# Density and volume per atom across crystals of three elements

This table gives density and volume per atom for 12 crystals of three elements. Calculations done in the unnamed code at the PBEsol level. Mean atomic mass is not a calculated result. It follows from the formula.

| crystal | structure | density (g/cm³) | mean atomic mass (u) | volume per atom (Å³) |
|---|---|---|---|---|
| K3Ag3Bi2 | P-6m2 | 5.87 | 107.4 | 30.36 |
| GeSnTe2 | Imma | 6.52 | 111.6 | 28.45 |
| Mg4As2S | P3m1 | 2.47 | 39.9 | 26.80 |
| NaLiSe2 | P-3m1 | 3.56 | 47.0 | 21.93 |
| Cd4SeS3 | R-3m | 6.39 | 78.1 | 20.29 |
| SrZn2P2 | P-3m1 | 4.68 | 56.1 | 19.88 |
| InCu2Ag | F-43m | 9.59 | 87.4 | 15.14 |
| NiPbO2 | Cmcm | 8.49 | 74.5 | 14.56 |
| Li5In3O4 | Cm | 4.41 | 36.9 | 13.91 |
| InAlN2 | Cm | 5.50 | 42.5 | 12.83 |
| FeNi3Pd2 | P4mm | 10.21 | 74.1 | 12.06 |
| ZrTa2C3 | P2_1/m | 11.82 | 81.5 | 11.45 |

Density runs from 2.47 g/cm³ for Mg4As2S up to 11.82 g/cm³ for ZrTa2C3. Crystals with a higher density mostly have a higher mean atomic mass too. Not without exceptions. One case that does not fit: FeNi3Pd2 against K3Ag3Bi2. The density of FeNi3Pd2 is higher (10.21 g/cm³ against 5.87 g/cm³). Its mean atomic mass is lower (74.1 u against 107.4 u). Density of K3Ag3Bi2 is lower than that of FeNi3Pd2. This is despite its heavier atoms. The reason is the volume per atom: 30.36 Å³ for K3Ag3Bi2, 12.06 Å³ for FeNi3Pd2. Density is mean atomic mass divided by that volume. ZrTa2C3 also goes against the trend when compared with GeSnTe2. Its density is higher (11.82 g/cm³ vs. 6.52 g/cm³). Yet its mean atomic mass is lower (81.5 u vs. 111.6 u). The atoms of GeSnTe2 are heavier than those of ZrTa2C3, yet GeSnTe2 is less dense. They take up more room: 28.45 Å³ per atom against 11.45 Å³. Density is mean atomic mass over volume per atom, so this explains it.